The table below gives the calculated electron affinity, ionisation energy and band gap of 6 films that contain carbon, obtained with PBE+D3(BJ) in CP2K. The crystal structures had been relaxed beforehand with PBEsol.

| crystal | crystal structure | film | electron affinity (eV) | ionisation energy (eV) | band gap (eV) |
|---|---|---|---|---|---|
| Sr2Li2TeC(100) | Pmn2_1 | 8.2 Å | 2.013 | 2.32 | 0.30 |
| Si2Ge4Sn3C(100) | Imm2 | 4.0 Å | 4.084 | 4.51 | 0.43 |
| SiC3(11-20) | R3m | 5.6 Å | 4.490 | 4.92 | 0.43 |
| Si2GeC(11-20) | P3m1 | 3.4 Å | 4.352 | 4.93 | 0.58 |
| SiC(11-20) | wurtzite | 6.2 Å, H-capped | 1.820 | 5.29 | 3.47 |
| KLaC2O6(100) | Pmn2_1 | 7.7 Å | 2.370 | 5.65 | 3.29 |

On the whole, the band gap is larger where the ionisation energy is higher. The tendency does not hold for KLaC2O6(100) against SiC(11-20): the ionisation energy is higher for KLaC2O6(100) (5.65 eV against 5.29 eV), whereas its band gap is smaller (3.29 eV against 3.47 eV).